## The ionisation energy, effective electron mass and band gap of sheets that contain oxygen

The table below lists the ionisation energy, effective electron mass and band gap of 8 sheets that contain oxygen, all calculated with PBEsol in Quantum ESPRESSO 7.5.

```
crystal    ionisation energy (eV)  electron mass (mₑ)  band gap (eV)
Ba3SO6                       4.43                 0.6           3.08
ZnH2O2                       3.78                 0.6           2.23
CdH2O2                       4.32                 0.4           2.19
CaH2O2                       4.87                 0.8           3.70
HfO2                         7.95                 1.4           4.99
Pb3SO6                       5.98                 0.6           2.67
MgH2O2                       4.47                 0.7           3.27
Na2SnH6O6                    5.99                 0.6           3.99
```

As a general pattern, the ionisation energy tends to be higher where the band gap is larger. Some crystals may not follow it. Exceptions do occur, such as MgH2O2 compared with Pb3SO6. With 3.27 eV against 2.67 eV, MgH2O2 has the larger band gap, but its ionisation energy (4.47 eV) is lower than that of Pb3SO6 (5.98 eV). A quick scan shows that the band gap ranges from 2.19 eV for CdH2O2 up to 4.99 eV for HfO2.